The surface energy and density of states near the Fermi level of films that contain palladium

This table gives calculated values of the surface energy and density of states near the Fermi level for 10 films that contain palladium. The calculations were carried out with r2SCAN in the unnamed code.

| crystal | crystal structure | film | surface energy (J/m²) | DOS within 0.2 eV of the Fermi level (states/eV per atom) |
|---|---|---|---|---|
| Ni2Pd4Si3(010) | Amm2 | 21.2 Å | 1.976 | 0.243 |
| Ba2PdO3(100) | Immm | 9.7 Å | 1.249 | 0.264 |
| PdSi(010) | Pnma | 13.8 Å | 1.471 | 0.329 |
| PdSe2(010) | Pa-3 | 12.7 Å | 0.269 | 0.379 |
| ScPd7As2(100) | I4/mmm | 8.0 Å | 1.314 | 0.423 |
| ThPd2H2(11-20) | P6/mmm | 9.2 Å | 1.157 | 0.443 |
| PdPtGe2(100) | Pmn2_1 | 5.5 Å | 1.253 | 0.488 |
| Ti3CoPd2Ge3(010) | Amm2 | 17.2 Å | 2.056 | 0.662 |
| BaPdAs(11-20) | P-6m2 | 8.6 Å | 0.850 | 0.701 |
| Pd2Pt(001) | I4/mmm | 5.9 Å | 1.780 | 2.042 |

For the crystals listed, the density of states near the Fermi level and the surface energy appear to vary independently of each other. Of all the entries, PdSe2(010) shows the lowest surface energy and Ti3CoPd2Ge3(010) the highest, with values of 0.269 J/m² and 2.056 J/m² respectively.